## Calculated gap between filled and empty levels and maximum atomic spin moment of point defects in crystals that contain rubidium

What follows is a set of 16 point defects in crystals that contain rubidium, with the gap between filled and empty levels and maximum atomic spin moment of each worked out by calculation with HSE06 in VASP 6.6.1. The crystal structures had already been relaxed with PBEsol before these calculations were made.

| crystal | crystal structure | defect | gap between filled and empty levels (eV) | max. spin moment of an atom (μB) |
|---|---|---|---|---|
| Rb2AgSb | Cmcm | 12.5% Mg | 0.000 | 0.029 |
| RbAuSe | Cmcm | Au vacancy, +1.5% biaxial strain in the (001) plane, cell of 23 atoms | 0.000 | 0.122 |
| Rb2KTaO8 | I-42m | Rb vacancy, cell of 23 atoms | 0.000 | 0.127 |
| RbKH2 | P4/mmm | 25% O | 0.024 | 0.685 |
| RbMg2AsSe | I-4m2 | As vacancy, −1% biaxial strain in the (001) plane, cell of 24 atoms | 0.090 | 0.051 |
| Rb3Sb | P6_3/mmc | Sn-doped, cell of 24 atoms | 0.201 | 0.253 |
| RbNiCl3 | P6_3/mmc | Ni vacancy, cell of 29 atoms | 0.264 | 1.587 |
| RbKTiCl6 | F-43m | Rb interstitial, cell of 37 atoms | 0.294 | 0.480 |
| RbBr | rock salt | Br vacancy, cell of 31 atoms | 0.381 | 0.009 |
| RbKIBr | P4/mmm | I vacancy, cell of 31 atoms | 0.504 | 0.009 |
| RbCl | rock salt | Cl vacancy, cell of 31 atoms | 0.541 | 0.011 |
| Rb2PtI6 | Fm-3m | I vacancy, cell of 35 atoms | 0.558 | 0.370 |
| Rb4TiSe4 | P-43m | Ti vacancy, cell of 35 atoms | 0.700 | 0.501 |
| RbKSe3 | P1 | As-doped, cell of 30 atoms | 0.819 | 0.257 |
| RbLiSe | P4/nmm | H interstitial, cell of 25 atoms | 0.886 | 0.307 |
| CsRbIBr | P4/mmm | 25% Te | 1.155 | 0.468 |

Plotting the gap between filled and empty levels against the maximum atomic spin moment for these crystals would give a scatter with no clear trend. Sn-doped Rb3Sb (0.253 μB) and As-doped RbKSe3 (0.257 μB) are a near match in maximum atomic spin moment. In gap between filled and empty levels, however, they stand well apart, at 0.201 eV and 0.819 eV.